### Crystals of space group I4/mmm: computed volume per atom, density and elastic constant C12

Using UPET 0.3.1 at the PET-OMAD-S level, we obtain the volume per atom, density and elastic constant C12 of 12 crystals of space group I4/mmm, listed in the table. We take the mean atomic mass directly from the formula, not from the calculations.

| crystal | volume per atom (Å³) | mean atomic mass (u) | density (g/cm³) | C12 (GPa) |
|---|---|---|---|---|
| Ta2NbC3 | 10.97 | 81.81 | 12.4 | 270 |
| TaPd2 | 15.49 | 131.26 | 14.1 | 254 |
| HfPd2 | 16.49 | 130.44 | 13.1 | 168 |
| Sc2GaC2 | 13.41 | 36.73 | 4.5 | 73 |
| Zn3Te2Se | 21.40 | 88.39 | 6.9 | 67 |
| Bi4Sb | 29.14 | 191.54 | 10.9 | 57 |
| YIn2BN4 | 12.08 | 48.17 | 6.6 | 55 |
| In | 25.81 | 114.82 | 7.4 | 45 |
| BaCaPd4Bi4 | 25.41 | 143.90 | 9.4 | 44 |
| Mg | 22.41 | 24.30 | 1.8 | 36 |
| CaLaBi | 32.76 | 129.32 | 6.6 | 36 |
| LaScPb | 29.19 | 130.36 | 7.4 | 9 |

In most cases a higher elastic constant C12 comes with a smaller volume per atom. A comparison of HfPd2 and YIn2BN4 runs against this tendency. HfPd2 has the higher elastic constant C12 of the two (168 GPa against 55 GPa), while its volume per atom (16.49 Å³) is larger than that of YIn2BN4 (12.08 Å³). The mean elastic constant C12 is 155 GPa among the 3 crystals that contain palladium and 72 GPa among the others.